**Calculated refractive index and elastic constant C44, crystals of space group R3**

The table lists refractive index and elastic constant C44 for 9 crystals of space group R3. I calculated all values with r2SCAN in the unnamed plane-wave code. Some of these crystals exist only on paper. Whether all of them can be made is not something these calculations show.

```
crystal    long-wavelength refractive index  C44 (GPa)
HfZn2SiO6                              2.04        113
MgHfAl2O6                              1.88        105
Al2GaInO6                              1.92        104
AlGa5N6                                2.28        101
Mg2SiGeO6                              1.79         99
MgSc2HfO6                              2.02         85
Y3AlO6                                 1.97         77
Lu2MgHfO6                              1.97         77
Li2TaNbO6                              2.19         76
```

AlGa5N6 has the highest refractive index in the table, 2.28. Mg2SiGeO6 has the lowest, 1.79. The refractive index does not track the elastic constant C44 here, as far as I can see.